You'll find 10 crystals that contain bismuth listed below together with their mean nearest-neighbour distance and minimum optical phonon frequency, each calculated with PBE using GPAW.

| crystal | mean nearest-neighbour distance (Å) | min. optical phonon at Γ (cm⁻¹) |
|---|---|---|
| K2CuBiBr6 (Fm-3m) | 2.9238 | -38.6 |
| TlBiS2 (R-3m) | 2.9533 | 37.5 |
| Cs2RbBiF6 (Fm-3m) | 2.5727 | -70.8 |
| Cs2NaBiF6 (Fm-3m) | 2.4997 | 40.8 |
| Ca3Ag3BiP2 (P-6) | 2.8375 | 57.2 |
| GaInBi2 (P-4m2) | 2.8443 | 26.0 |
| RbTl2Bi (Heusler) | 3.5905 | 50.4 |
| TaNbBi2 (Imm2) | 2.8836 | 77.9 |
| NbBi (I4_1md) | 2.8858 | 83.5 |
| Al4BiP3 (Amm2) | 2.4355 | 42.3 |

Of all the crystals here, NbBi has the highest minimum optical phonon frequency (83.5 cm⁻¹) and Cs2RbBiF6 the lowest (-70.8 cm⁻¹). There is no obvious link between the mean nearest-neighbour distance and the minimum optical phonon frequency here. With a mean nearest-neighbour distance of 2.9238 Å, K2CuBiBr6 is very close to TaNbBi2 at 2.8836 Å. Their minimum optical phonon frequency is another matter, at -38.6 cm⁻¹ and 77.9 cm⁻¹ respectively.

Any negative value in the phonon frequency column should be read as an imaginary frequency. That tells us the structure is not stable as it stands.